The table below gives the mean nearest-neighbour distance, band gap, formation energy and density of 7 crystals that contain boron, calculated with optB88-vdW in SIESTA.

| crystal | mean nearest-neighbour distance (Å) | band gap (eV) | formation energy (eV/atom) | density (g/cm³) |
|---|---|---|---|---|
| CaSiBN (P4/nmm) | 1.8669 | 0.000 | −0.802 | 3.0 |
| Ag2B (Pnnm) | 2.2641 | 0.000 | 0.792 | 8.1 |
| Pt2B (Pnnm) | 2.1762 | 0.000 | −0.249 | 16.5 |
| Rh2B (Pnnm) | 2.1154 | 0.000 | −0.245 | 9.8 |
| HfRuB (P-62m) | 2.4160 | 0.000 | −0.766 | 12.2 |
| InB5SbN5 (P3m1) | 1.6623 | 0.000 | −0.389 | 5.3 |
| HfMnB (P-62m) | 2.3619 | 0.000 | −0.574 | 10.9 |

The highest formation energy in the table belongs to Ag2B, at 0.792 eV/atom, and the lowest to CaSiBN, at −0.802 eV/atom. Knowing the formation energy of a crystal here tells you little about its density. A similar formation energy does not mean a similar density. For Pt2B the values are −0.249 eV/atom and 16.5 g/cm³, for Rh2B they are −0.245 eV/atom and 9.8 g/cm³.